**Layer spacing and mean nearest-neighbour distance computed for sheets that contain gold**

We used GPAW with PBE+D3(BJ) to calculate the layer spacing and mean nearest-neighbour distance of 7 sheets that contain gold, and the table summarizes what came out.

```
crystal,form,layer spacing (Å),mean nearest-neighbour distance (Å)
AlAuSe2,2 layers,5.507,2.4472
AuAsP2Se7,2 layers,5.862,2.2509
GaAuS2,4 layers,6.263,2.3575
AuBr,2 layers,6.299,2.5109
ScAuSeS,2 layers,6.343,2.4768
AuI,3 layers,6.992,2.6646
AuSe,2 layers,8.235,2.4769
```

Across the table, the mean nearest-neighbour distance ranges from 2.2509 Å for AuAsP2Se7 to 2.6646 Å for AuI. The mean nearest-neighbour distance and the layer spacing broadly rise together: a larger mean nearest-neighbour distance usually comes with a larger layer spacing. A counterexample is AlAuSe2, whose mean nearest-neighbour distance (2.4472 Å) is larger than that of AuAsP2Se7 (2.2509 Å) but whose layer spacing (5.507 Å) is smaller than the value for AuAsP2Se7 (5.862 Å). Although the mean nearest-neighbour distance is almost identical for ScAuSeS (2.4768 Å) and AuSe (2.4769 Å), the layer spacing is 6.343 Å for the former and 8.235 Å for the latter.